Below are mean nearest-neighbour distance and maximum atomic spin moment of 7 films with (001) faces. All values were calculated with PBEsol using the unnamed plane-wave code.

| crystal | crystal structure | film | mean nearest-neighbour distance (Å) | max. spin moment of an atom (μB) |
|---|---|---|---|---|
| GdYS2(001) | – | 11 Å, Gd at the surface | 2.6952 | 6.79 |
| YMnS2(001) | – | 11 Å, Mn at the surface | 2.5076 | 3.91 |
| Fe3Co2(001) | I4/mmm | 7.0 Å | 2.4003 | 2.90 |
| PaCl4(001) | I4_1/amd | 5.6 Å | 2.6109 | 1.10 |
| PaICl3(001) | – | 8 Å, I at the surface | 2.6662 | 1.04 |
| PaBrCl3(001) | – | 8 Å, Br at the surface | 2.6436 | 1.01 |
| PaCl3F(001) | – | 8 Å, F at the surface | 2.4964 | 0.80 |

The maximum atomic spin moment is largest for GdYS2(001) at 6.79 μB and smallest for PaCl3F(001) at 0.80 μB. No clear relation between maximum atomic spin moment and mean nearest-neighbour distance appears in this table. Averaged over the 4 crystals that contain chlorine, the maximum atomic spin moment is 0.99 μB. The remaining entries average 4.53 μB.